## The density, bulk modulus and volume per atom of crystals that contain selenium from calculation

I ran r2SCAN calculations in VASP 6.6.1 for 12 crystals that contain selenium, and the table gives their density, bulk modulus and volume per atom. The mean atomic mass in the table is not a result of the calculations. It follows from the formula of each crystal.

```
crystal,density (g/cm³),mean atomic mass (u),bulk modulus (GPa),volume per atom (Å³)
Al4SeC2S (I-4),3.2,30,116,15.790
Mg2TeSe (P-4m2),3.6,64,43,29.757
CaSe (rock salt),3.8,60,52,26.240
AlCuSe2 (I-42d),4.8,62,72,21.603
Ge3SeS2 (P-3m1),4.9,60,66,20.441
Cd4TeSe3 (Pmm2),5.6,102,49,30.397
Ga2CuAgSe4 (I-4),5.6,78,64,23.323
Cd5HgSe6 (P31m),5.9,103,51,29.059
LaY2BiSe4 (P4/mmm),6.5,105,70,26.734
CdHg5Se6 (P31m),7.4,132,50,29.597
PdSe (NiAs type),8.4,93,120,18.424
LuSe (rock salt),9.6,127,95,21.872
```

Where the volume per atom is larger, the bulk modulus is mostly lower. LaY2BiSe4 does not follow this: its volume per atom is larger than that of Ga2CuAgSe4 (26.734 Å³ against 23.323 Å³), yet its bulk modulus is higher (70 GPa against 64 GPa). I split the table into the 3 crystals that contain cadmium and the others. The mean bulk modulus is 50 GPa in the first group and 78 GPa in the second.